Crystals that contain carbon and their mean nearest-neighbour distance, minimum optical phonon frequency and density

The table lists the mean nearest-neighbour distance, minimum optical phonon frequency and density of 14 crystals that contain carbon, as calculated with LDA in SIESTA 5.4.2.

| crystal | structure | mean nearest-neighbour distance (Å) | min. optical phonon at Γ (cm⁻¹) | density (g/cm³) |
|---|---|---|---|---|
| Ge2Pb3C | I-4m2 | 2.546 | 25.1 | 8.07 |
| Ge4C | Imma | 2.259 | -711.9 | 5.47 |
| HfWC2 | R-3m | 2.198 | 103.0 | 14.73 |
| ScIn3C3 | P-6m2 | 2.141 | 50.4 | 5.87 |
| SiPbTeC | R3m | 2.137 | 53.7 | 6.01 |
| TaC | P6_3/mmc | 2.114 | 179.2 | 12.68 |
| Ti3CN2 | P-3m1 | 2.098 | 192.6 | 5.44 |
| V2CN | P4/mmm | 2.037 | 215.4 | 6.27 |
| InBC | P-6m2 | 2.034 | -124.3 | 6.49 |
| Si3C | P3m1 | 2.013 | 135.5 | 2.79 |
| SiC | wurtzite | 1.878 | 260.2 | 3.25 |
| NaZnCO3F | P-6m2 | 1.618 | -319.4 | 3.72 |
| SiCO4 | P321 | 1.472 | -174.0 | 2.62 |
| WC3O8 | C2 | 1.432 | 133.5 | 5.42 |

The highest minimum optical phonon frequency in the table is found for SiC (260.2 cm⁻¹), the lowest for Ge4C (-711.9 cm⁻¹). In the present data, the minimum optical phonon frequency and the mean nearest-neighbour distance are not related in any evident way. LDA typically gives volumes slightly smaller than measured, so that the densities obtained are slightly too high. By convention, imaginary phonon frequencies are given as negative numbers in the table. A structure with such frequencies is not stable in the form considered.